Sheets that contain magnesium and their computed energy above the bulk, mean nearest-neighbour distance and layer spacing

Below are energy above the bulk, mean nearest-neighbour distance and layer spacing of 9 sheets that contain magnesium. They come from PBE+D3(BJ) calculations run in the unnamed plane-wave code.

```
crystal        form  energy above the bulk (J/m²)  mean nearest-neighbour distance (Å)  layer spacing (Å)
MgCdI4     4 layers                          0.23                               2.9365             6.8445
MgSbSe3    2 layers                          0.37                               2.5607             6.7675
MgCdCl4    3 layers                          0.20                               2.5428             5.8712
MgCl2      2 layers                          0.20                               2.5060             5.8833
MgAu2SiS4  2 layers                          0.48                               2.2343             6.9559
MgTiP2S6   2 layers                          0.36                               2.1580             6.2933
MgSn5O6    2 layers                          0.52                               2.1312             4.7038
MgSn2O3    2 layers                          0.38                               2.1124             4.7698
MgSn3O4    2 layers                          0.87                               2.1054            11.4520
```

Where the mean nearest-neighbour distance is larger, the energy above the bulk is usually lower. One exception involves MgSbSe3 and MgCl2. Of the two, MgSbSe3 has the larger mean nearest-neighbour distance, 2.5607 Å to 2.5060 Å. Its energy above the bulk, at 0.37 J/m², is higher than the 0.20 J/m² of MgCl2.

The mean nearest-neighbour distance hardly separates MgSn5O6 (2.1312 Å) from MgSn3O4 (2.1054 Å). The energy above the bulk does, at 0.52 J/m² and 0.87 J/m². MgCdI4 has the largest mean nearest-neighbour distance in the table, at 2.9365 Å. MgSn3O4 has the smallest, at 2.1054 Å.